### Computed values of formation energy and mean nearest-neighbour distance for crystals that contain ruthenium

Values of formation energy and mean nearest-neighbour distance are given for 8 crystals that contain ruthenium. All were obtained from SOGGA calculations performed with VASP.

| crystal | structure | formation energy (eV/atom) | mean nearest-neighbour distance (Å) |
|---|---|---|---|
| TiRuGe | P-62m | -0.690 | 2.51 |
| VRu3 | Cu3Au type | -0.066 | 2.65 |
| Ba2LuRuO6 | Fm-3m | -2.529 | 2.16 |
| V2Ir3Ru3 | R-3m | -0.316 | 2.66 |
| Ir3Ru3W2 | P-6m2 | -0.283 | 2.68 |
| Ru2WMo | P4/mmm | 0.070 | 2.72 |
| Pt3Ru3W2 | P-6m2 | -0.198 | 2.70 |
| Nb3Ru | Fm-3m | -0.208 | 2.76 |

The formation energy is highest for Ru2WMo, at 0.070 eV/atom, and lowest for Ba2LuRuO6, at -2.529 eV/atom. Crystals with a larger mean nearest-neighbour distance generally have a higher formation energy as well. Ir3Ru3W2 and VRu3 are one exception. Ir3Ru3W2 has the larger mean nearest-neighbour distance of the two, 2.68 Å compared with 2.65 Å, while its formation energy, -0.283 eV/atom, is lower than that of VRu3, -0.066 eV/atom.